Worked example: the volume per atom and density of crystals of three elements

The table below lists the volume per atom and density of 9 crystals of three elements. All values were calculated with AM05 in SIESTA 5.4.2.

```
crystal          volume per atom (Å³)  density (g/cm³)
AlBAs2 (R3m)                     18.5              4.2
La5YO9 (P3m1)                    15.7              6.5
Sr2WO4 (I4/mmm)                  14.1              7.1
Ga2InSb3 (Imm2)                  31.1              5.5
LaAl3Ag (I4mm)                   20.7              5.3
CdCN2 (R-3m)                     13.2              4.8
Hf2CN (P4/mmm)                   11.8             13.5
HfSn3F10 (Pmmm)                  13.3              6.4
AlGaO3 (Cm)                      10.1              4.8
```

Of the crystals in the table, Hf2CN has the highest density, 13.5 g/cm³, and AlBAs2 has the lowest, 4.2 g/cm³. In this table, density and volume per atom show no clear relation to each other.

A useful relation for what follows: density equals mean atomic mass over volume per atom. For a mass in u and a volume in Å³, we multiply by 1.6605 to express the density in g/cm³. The 3 crystals that contain aluminium have a mean density of 4.8 g/cm³, while the others have a mean of 7.3 g/cm³.